Calculations with PBE in VASP 6.6.1 gave the maximum shift of a host atom and defect formation energy of 18 point defects in crystals that contain ruthenium. The table below shows the results.

| crystal | crystal structure | defect | max. shift of a host atom (Å) | defect formation energy (eV) |
|---|---|---|---|---|
| PdRuSi4 | R-3m | Pd vacancy, cell of 23 atoms | 0.53 | 1.98 |
| MgRuN2 | R3m | N vacancy (next to 1 Mg and 3 Ru), cell of 27 atoms | 0.51 | 0.25 |
| AlRu | CsCl type | C interstitial, cell of 33 atoms | 0.43 | 1.18 |
| RuTeSe | Pmn2_1 | Se-on-Ru antisite, cell of 24 atoms | 0.36 | 3.07 |
| CaRuN2 | R3m | Ca vacancy, cell of 27 atoms | 0.34 | 2.25 |
| TaRuN | P4/nmm | Ta vacancy, cell of 23 atoms | 0.24 | 1.01 |
| RuWN2 | P3m1 | Ru vacancy, cell of 35 atoms | 0.23 | 1.21 |
| RuP2 | Pnnm | Ru vacancy, cell of 23 atoms | 0.20 | 4.31 |
| Ru4Si3Ge | R3 | Ge vacancy, cell of 31 atoms | 0.14 | 2.22 |
| RbLaRu2O6 | P4/mmm | O vacancy (site 1 of 3), cell of 29 atoms | 0.14 | 2.53 |
| RuSb2 | Pnnm | Ru vacancy, cell of 23 atoms | 0.12 | 1.77 |
| Ir2RuWO8 | Pmmm | O vacancy (next to 2 Ir and 1 Ru), cell of 23 atoms | 0.10 | 3.36 |
| RuMo | WC type | Ru vacancy, cell of 35 atoms | 0.05 | 2.87 |
| NbRu3 | Cu3Au type | Ru vacancy, cell of 31 atoms | 0.04 | 2.10 |
| Ru | hcp | H interstitial, cell of 37 atoms | 0.04 | 0.29 |
| Ni3RuSi8 | Pm-3m | Si vacancy, cell of 23 atoms | 0.04 | 1.64 |
| ScRu2 | P6_3/mmc | Ru vacancy (site 2 of 2), cell of 35 atoms | 0.03 | 2.50 |
| CoRu2Mo | P4/mmm | Co vacancy, cell of 31 atoms | 0.03 | 2.60 |

No clear link between the maximum shift of a host atom and the defect formation energy appears in these data. The mean defect formation energy is 1.18 eV for the 4 crystals that contain nitrogen. It is 2.32 eV for the rest. The defect energies assume neutral defects. Atoms are exchanged with the pure elements.